Crystals that contain vanadium: maximum atomic spin moments

We calculated the maximum atomic spin moments of 10 crystals that contain vanadium with LDA, using FLEUR MaX-R8.1, and collected the results in the table below. The geometries used here had been relaxed with rVV10 first. No calculation was needed for the mean atomic mass. It is fixed by each formula.

| crystal | mean atomic mass (u) | max. spin moment of an atom (μB) |
|---|---|---|
| VCrTe4 (P-3m1) | 102 | 2.64 |
| V2Ge2Te5 (P-3m1) | 98 | 2.01 |
| HfVSe4 (P-3m1) | 91 | 1.13 |
| HfVSe2S2 (P-3m1) | 75 | 1.12 |
| HfVSe2S2 (P3m1) | 75 | 1.11 |
| VSnS4 (P-3m1) | 50 | 1.03 |
| VTe2 (CdI2 type) | 102 | 1.02 |
| HfVS4 (P-3m1) | 60 | 1.01 |
| NbVS4 (P-6m2) | 45 | 0.48 |
| VSe2 (CdI2 type) | 70 | 0.38 |

There is a clear tendency here. Where the mean atomic mass is higher, the maximum atomic spin moment is usually larger too. Compare VTe2 and HfVSe2S2 (P-3m1). The mean atomic mass is 102 u for VTe2 and 75 u for HfVSe2S2 (P-3m1), so VTe2 has the higher mean atomic mass. Still, its maximum atomic spin moment of 1.02 μB is smaller than the 1.12 μB of HfVSe2S2 (P-3m1). Another exception is VSe2 compared with VSnS4. Its mean atomic mass is higher, 70 u against 50 u. Its maximum atomic spin moment, at 0.38 μB, is nonetheless smaller than that of VSnS4, at 1.03 μB. The maximum atomic spin moment is largest for VCrTe4 (2.64 μB) and smallest for VSe2 (0.38 μB). Averaged over the 3 crystals that contain tellurium, the maximum atomic spin moment is 1.89 μB. For the others it is 0.89 μB.